Results for films that contain sulfur: electron affinity and minimum direct gap

This page collects calculated electron affinity and minimum direct gap for 10 films that contain sulfur. The calculations used revPBE as implemented in GPAW. The crystal structures were relaxed beforehand with PBEsol.

| crystal | crystal structure | film | electron affinity (eV) | minimum direct gap (eV) |
|---|---|---|---|---|
| CaYAsS(110) | P4/mmm | 5.7 Å | 3.29 | 0.75 |
| Ge3Sn3Te3SeS2(010) | Cm | 12.4 Å | 3.72 | 0.84 |
| AlGaS3(100) | C2/m | 22.7 Å | 5.14 | 0.95 |
| PbS(001) | rock salt | 5.9 Å | 2.59 | 1.66 |
| CdPbSeS(11-20) | R3m | 8.1 Å | 3.43 | 1.71 |
| Pb2SeS(11-20) | R-3m | 4.2 Å | 2.98 | 1.88 |
| MgZnHgS3(11-20) | P3m1 | 7.9 Å | 4.02 | 1.98 |
| CdZnS2(11-20) | P3m1 | 9.8 Å | 3.85 | 2.14 |
| MgZn2CdS4(11-20) | P3m1 | 9.8 Å | 3.50 | 2.45 |
| Zn4SeS3(11-20) | P3m1 | 3.8 Å | 2.69 | 3.31 |

We see no clear link between the electron affinity and the minimum direct gap among these crystals.